Crystals that contain selenium: calculated Debye temperature, density and Young's modulus

Calculations with PET-MAD-S 1.6 in UPET 0.3.1 provided the Debye temperature, density and Young's modulus of 17 crystals that contain selenium, which are listed in the table below.

| crystal | elastic Debye temperature (K) | density (g/cm³) | Young's modulus (GPa) |
|---|---|---|---|
| InAuSe2 (P3m1) | 135.6 | 6.94 | 29 |
| Hg4TeSe2S (P3m1) | 141.5 | 7.69 | 36 |
| Pb8Te7Se (C2/m) | 162.7 | 7.93 | 52 |
| Zn2Hg3Te4Se (Imm2) | 164.8 | 6.99 | 45 |
| Si2Sn2Se7S (P1) | 189.6 | 4.26 | 33 |
| Ge4Sn3Te6Se (Cm) | 189.6 | 5.99 | 46 |
| MgCd5Se3S3 (P3m1) | 204.8 | 4.79 | 43 |
| Mg2GaAgSe4 (Pmn2_1) | 226.6 | 4.38 | 47 |
| GeSe (R3m) | 231.7 | 5.34 | 53 |
| Zn5Cd2Se7 (R3m) | 240.9 | 5.37 | 62 |
| Zn8Te5Se2S (Pm) | 244.2 | 5.42 | 66 |
| LiAl2AgSe4 (I-4) | 249.4 | 4.20 | 51 |
| Zn4TeSe3 (Cm) | 258.9 | 5.37 | 70 |
| Mg4TeSe2S (I-42m) | 261.0 | 3.19 | 47 |
| AlInCu2SeS3 (P1) | 297.6 | 4.49 | 71 |
| Ca3SnSe4 (Pm-3m) | 303.7 | 4.35 | 81 |
| MgSe (rock salt) | 402.3 | 4.18 | 114 |

Among these crystals, Pb8Te7Se has the highest density, at 7.93 g/cm³, and Mg4TeSe2S the lowest, at 3.19 g/cm³. The density and the Debye temperature tend to move in opposite directions: where the density is higher, the Debye temperature is mostly lower. The comparison of Zn4TeSe3 with Si2Sn2Se7S departs from the trend: the density is 5.37 g/cm³ for Zn4TeSe3 and 4.26 g/cm³ for Si2Sn2Se7S, but the Debye temperature is 258.9 K and 189.6 K, so Zn4TeSe3 has the higher value. The trend also fails for Zn8Te5Se2S relative to MgCd5Se3S3. Although the density of Zn8Te5Se2S, at 5.42 g/cm³, is higher than the 4.79 g/cm³ of MgCd5Se3S3, the Debye temperature of Zn8Te5Se2S is higher, with 244.2 K compared with 204.8 K. The mean density is 4.13 g/cm³ among the 4 crystals that contain magnesium and 5.72 g/cm³ among the others. Although the density of Si2Sn2Se7S (4.26 g/cm³) is close to that of MgSe (4.18 g/cm³), their Debye temperature differs clearly: 189.6 K against 402.3 K.